## Survey of ionisation energy, electron affinity and band gap in films with (010) faces

This table collects the ionisation energy, electron affinity and band gap of 9 films with (010) faces. The values come from HSE06@PBE calculations carried out in GPAW. Prior to the calculations, each structure was relaxed using PBE.

\begin{tabular}{lrrrrr}
\hline
crystal & crystal structure & film & ionisation energy (eV) & electron affinity (eV) & band gap (eV) \\
\hline
Al6As5P(010) & Cm & 6.0 Å & 5.851 & 4.8 & 1.0 \\
Si7Ge(010) & Cmm2 & 14.2 Å, H-capped & 4.746 & 3.7 & 1.1 \\
GaInN2(010) & Pmc2\_1 & 11.8 Å & 5.861 & 4.6 & 1.3 \\
Al2SbP(010) & Cm & 8.3 Å & 5.585 & 3.9 & 1.6 \\
ZnCd2SeS2(010) & Imm2 & 8.3 Å & 6.384 & 4.1 & 2.3 \\
Ga3AlN4(010) & Cm & 4.8 Å & 6.375 & 3.8 & 2.6 \\
MgSiN2(010) & Pna2\_1 & 9.7 Å & 6.422 & 2.3 & 4.2 \\
ZrHfO4(010) & Pc & 15.2 Å & 8.200 & 3.0 & 5.2 \\
CaMgF4(010) & Cmmm & 14.3 Å & 10.108 & 2.1 & 8.0 \\
\hline
\end{tabular}

The largest electron affinity in the table belongs to Al6As5P(010) (4.8 eV), the smallest to CaMgF4(010) (2.1 eV). Crystals with a larger band gap tend to have a smaller electron affinity.

The trend does not hold for ZnCd2SeS2(010) against Si7Ge(010). Although ZnCd2SeS2(010) has a larger band gap, 2.3 eV compared with 1.1 eV, its electron affinity of 4.1 eV is larger than the 3.7 eV of Si7Ge(010). The 3 crystals that contain aluminium have a mean electron affinity of 4.2 eV, against 3.3 eV for the others.